Crystals of space group Imm2: minimum direct gap and mean nearest-neighbour distance

For 10 crystals of space group Imm2, the following table gives the minimum direct gap and mean nearest-neighbour distance as calculated with PBEsol in Quantum ESPRESSO. Keep in mind that the mean atomic mass column is taken from the formula, not from the calculations.

| crystal | minimum direct gap (eV) | mean nearest-neighbour distance (Å) | mean atomic mass (u) |
|---|---|---|---|
| LiNO2 | 2.2 | 1.501 | 13 |
| BaCaZr2O6 | 3.7 | 2.166 | 46 |
| Ga3Sb2P | 0.1 | 2.453 | 81 |
| AlGa2P3 | 1.9 | 2.358 | 43 |
| GaIn4As2P3 | 0.2 | 2.527 | 77 |
| AlGa2In2P5 | 1.2 | 2.404 | 55 |
| Sn2Pb4Sb2O13 | 1.7 | 2.081 | 72 |
| BaSi6N8 | 3.6 | 1.789 | 28 |
| AlInBAs3 | 0.2 | 2.336 | 63 |
| AlIn2AsP2 | 1.0 | 2.439 | 66 |

A larger minimum direct gap mostly goes with a smaller mean nearest-neighbour distance in this table, although the trend is not strict. Not every crystal fits, though. BaCaZr2O6 has a larger minimum direct gap than LiNO2 (3.7 eV against 2.2 eV), yet a larger mean nearest-neighbour distance (2.166 Å against 1.501 Å).

Not all of these crystals are known to be makeable. Calculations like these cannot show that, and some of the crystals exist only on paper.